# Computed band gaps for crystals of space group R3m that contain tellurium

I've put the band gaps of 7 crystals of space group R3m that contain tellurium into the table below. The figures come from SCAN calculations run in VASP. The crystal structures themselves come from an earlier relaxation with PBE+D3(BJ). The mean atomic masses come straight from the chemical formulae rather than from the calculations.

```
crystal     mean atomic mass (u)  band gap (eV)
BiSbTe3                    142.7            0.0
ScBiTeSe2                  107.9            0.2
GaSbTeSe2                   95.4            0.0
Sc2HgTe2S2                  87.1            0.3
Ga2TeSe                     86.5            0.5
ScAsTeSe2                   81.1            0.3
Sc2TeSe2                    75.1            0.4
```

If you compare two crystals, the one with the larger band gap usually has the lower mean atomic mass. ScBiTeSe2 goes against this: its band gap is larger than that of GaSbTeSe2 (0.2 eV against 0.0 eV), yet its mean atomic mass is higher (107.9 u against 95.4 u).